### Sheets that contain chlorine: calculated band gap and ionisation energy

Calculations with PBE+D3(BJ) in GPAW were carried out for 12 sheets that contain chlorine, and the resulting band gap and ionisation energy are collected below.

```
crystal	form	band gap (eV)	ionisation energy (eV)
MgCl2	turned 180°, Cl over Cl	6.108	8.5
BeCl2	single layer	5.856	7.6
AlClO	3 layers	5.802	7.9
CaCl2	turned 180°, Cl over Cl	5.581	8.1
CdCl2	parallel, Cl over a deeper Cl	3.763	8.0
NaNbCl6	single layer	2.297	7.7
MnPbI2Cl2	2 layers	1.857	5.9
TiNiCl6	2 layers	1.322	6.9
Al2Cu2Bi2S3Cl8	2 layers	1.293	6.2
NiCl2	2 layers	1.118	6.5
In2NCl	single layer	1.016	5.6
CuTe2Cl	2 layers	0.598	5.0
```

The ionisation energy is highest for MgCl2, with 8.5 eV, and lowest for CuTe2Cl, with 5.0 eV. The ionisation energy and the band gap tend to rise together, with a higher ionisation energy usually accompanied by a larger band gap. One departure from this is found for CdCl2 compared with BeCl2. The ionisation energy is higher for CdCl2 (8.0 eV against 7.6 eV), but the band gap is smaller (3.763 eV against 5.856 eV). BeCl2 and NaNbCl6 have nearly the same ionisation energy (7.6 eV and 7.7 eV) but clearly different values of the band gap (5.856 eV and 2.297 eV).